## The Debye temperature, effective hole mass, static permittivity and elastic constant C44 of crystals that contain sulfur

Here I collect 8 crystals that contain sulfur together with their Debye temperature, effective hole mass, static permittivity and elastic constant C44. All values come from my own PBE calculations in VASP 6.6.1.

```
crystal        structure  elastic Debye temperature (K)  hole mass (mₑ)  static relative permittivity  C44 (GPa)
BeS          zinc blende                          716.4            0.47                           7.3         82
Li2S        antifluorite                          589.5            0.73                           7.7         33
KLi2PS4            I-42m                          334.7            2.36                           7.5         17
MgZn6CdS8          P-42m                          326.1            0.40                           9.2         39
Mg2ZnCdS4          I-42m                          305.1            0.51                           8.1         31
Mg3Se2S             P3m1                          280.1            0.59                           7.1         15
Mg5Te2SeS2         I-4m2                          244.8            0.75                           7.7         21
HfTl2As2S6           P-3                          178.6            0.58                          22.4          9
```

Where the elastic constant C44 is higher, the Debye temperature is mostly higher as well. Compare Mg2ZnCdS4 and KLi2PS4. The elastic constant C44 is 31 GPa for Mg2ZnCdS4 and 17 GPa for KLi2PS4, the Debye temperature 305.1 K and 334.7 K. Here the crystal with the higher elastic constant C44 has the lower Debye temperature, contrary to the trend.

Splitting the table into the 4 crystals that contain magnesium and the rest, I find mean values of Debye temperature of 289.0 K and 454.8 K. At one end of the range in Debye temperature stands BeS with 716.4 K, at the other HfTl2As2S6 with 178.6 K.